Using Quantum ESPRESSO with PBE, we calculated the density of states near the Fermi level and maximum atomic spin moment of 19 point defects in crystals that contain nickel, and the results are collected in the table.

```
crystal,crystal structure,defect,DOS within 0.4 eV of the Fermi level (states/eV per atom),max. spin moment of an atom (μB)
ScNi2Si2,I4/mmm,25% Co,0.660,0.528
Fe3Co2Ni,P-3m1,"Li-doped, cell of 36 atoms",0.916,2.805
FeNiPt2,P4/mmm,12.5% Al,1.041,3.066
Fe2Co3Ni3,P-4m2,16.7% Pd,0.854,2.902
Fe2Ni,I4/mmm,20% Cu,0.773,2.615
VNi3,I4/mmm,"Ni-on-V antisite, cell of 36 atoms",1.006,0.339
Ni2Pd,CdI2 type,"O interstitial, cell of 28 atoms",1.435,0.800
Fe2Ni3Pt3,P-4m2,"Ni vacancy (next to 4 Fe, 4 Ni and 4 Pt), cell of 31 atoms",0.908,3.160
Ni3Ag3Sn2,P-4m2,16.7% Fe,0.592,2.441
GaNi3,Cu3Au type,"Bi-doped, cell of 32 atoms",0.875,0.289
V6Ni16Si7,Fm-3m,"Ni-on-Si antisite (site 2 of 2), cell of 29 atoms",0.991,0.745
Fe5Ni4Pt,P2/m,25% Cu,0.749,2.757
Ni2Cu,CdI2 type,"Ni-on-Cu antisite, cell of 27 atoms",1.261,0.600
Ni4CuAgSn2,R-3m,"25% Co, +1.6% biaxial strain in the (0001) plane",0.738,0.974
CrNiAs,P-62m,"Pb-doped, cell of 27 atoms",0.596,2.938
Li2MnNiO4,I-4m2,"Ni-on-Mn antisite, cell of 32 atoms",0.258,2.885
Ni2Pt,CdI2 type,"Pt-on-Ni antisite, cell of 27 atoms",1.421,0.829
Ni,fcc,"Ru-doped, cell of 27 atoms",1.477,1.107
Mn3Ni8Pt,P4/mmm,6.25% Co,1.034,3.305
```

In this set, knowing the density of states near the Fermi level of a crystal says little about its maximum atomic spin moment. At 3.305 μB, the maximum atomic spin moment of Mn3Ni8Pt with 6.25% Co is the largest listed. Bi-doped GaNi3 sits at the other end with 0.289 μB. Close in density of states near the Fermi level, at 0.749 states/eV per atom and 0.738 states/eV per atom, the crystals Fe5Ni4Pt with 25% Cu and Ni4CuAgSn2 with 25% Co still differ markedly in maximum atomic spin moment, with 2.757 μB and 0.974 μB. Mean maximum atomic spin moment: 2.884 μB for the 6 crystals that contain iron, 1.368 μB for the others.